Table of maximum gap near the Fermi level and maximum atomic spin moment for point defects in crystals that contain niobium

In the table, 7 point defects in crystals that contain niobium are listed together with their maximum gap near the Fermi level and maximum atomic spin moment, obtained from r2SCAN+D3(BJ) calculations performed in the unnamed code. All structures were relaxed beforehand with r2SCAN, and these geometries were kept for the present calculations.

| crystal | crystal structure | defect | max. gap near the Fermi level (eV) | max. spin moment of an atom (μB) |
|---|---|---|---|---|
| Nb2Cu3O8 | P-1 | Mo-doped, cell of 26 atoms | 0.4 | 0.7 |
| TaNbAl2O8 | Pnc2 | Al-on-Nb antisite, cell of 48 atoms | 2.8 | 0.6 |
| Ba3MgTaNbO9 | P3m1 | Ba vacancy (site 3 of 3), cell of 29 atoms | 3.0 | 0.4 |
| Sr2NbAlO6 | Fm-3m | Zn-doped, cell of 40 atoms | 3.2 | 0.2 |
| LaNbO4 | I4_1/a | 12.5% Hf | 4.5 | 0.1 |
| Cs3NbO8 | I-42m | Cs vacancy (12-fold site), cell of 47 atoms | 3.2 | 0.1 |
| Ba2LaNbO6 | C2/m | 16.7% Sn | 3.7 | 0.1 |

The smallest maximum gap near the Fermi level was calculated for Mo-doped Nb2Cu3O8, 0.4 eV, whereas LaNbO4 with 12.5% Hf reaches the largest maximum gap near the Fermi level in the set, 4.5 eV. The maximum atomic spin moments roughly run against the maximum gaps near the Fermi level, with the smaller maximum atomic spin moments found mostly among the crystals of larger maximum gap near the Fermi level.